Listed are 17 crystals of three elements and their longitudinal speed of sound and Young's modulus. The calculations used SevenNet-l3i5 and were carried out in SevenNet. The mean atomic mass comes from the formula alone, not from the calculations.

| crystal | mean atomic mass (u) | longitudinal speed of sound (km/s) | Young's modulus (GPa) |
|---|---|---|---|
| Hf8AlGa3 (P422) | 138.67 | 3.866 | 105 |
| CoRu5Sn6 (C2/m) | 106.38 | 4.423 | 93 |
| NaAuO (Cmme) | 78.65 | 2.729 | 18 |
| ZrHfN2 (C2) | 74.43 | 6.348 | 316 |
| ZrHfN2 (Cm) | 74.43 | 6.349 | 317 |
| Hf2TiC3 (Immm) | 73.48 | 6.807 | 429 |
| Al3CuPt (P-3m1) | 67.91 | 4.845 | 90 |
| Y6Al2N (Fm-3m) | 66.82 | 4.788 | 53 |
| Rb2WCl6 (Fm-3m) | 63.05 | 2.131 | 10 |
| CrAlMo (I4mm) | 58.31 | 5.979 | 156 |
| V2SnC (P6_3/mmc) | 58.15 | 5.590 | 129 |
| Y3ScS4 (Pm-3m) | 54.99 | 5.528 | 83 |
| TaSbO5 (P1) | 54.67 | 6.505 | 191 |
| Zr3C2N (I4/mmm) | 51.95 | 7.959 | 352 |
| HfTi3N4 (Pm-3m) | 47.26 | 7.695 | 349 |
| NbAlO4 (P2_1) | 30.65 | 7.981 | 228 |
| Sc3GaO6 (R-3) | 30.06 | 7.531 | 182 |

The Young's modulus mostly follows the longitudinal speed of sound. A higher longitudinal speed of sound usually comes with a higher Young's modulus. Compare NbAlO4 with Hf2TiC3. With 7.981 km/s against 6.807 km/s, NbAlO4 has the higher longitudinal speed of sound. Its Young's modulus, however, is lower, at 228 GPa against 429 GPa.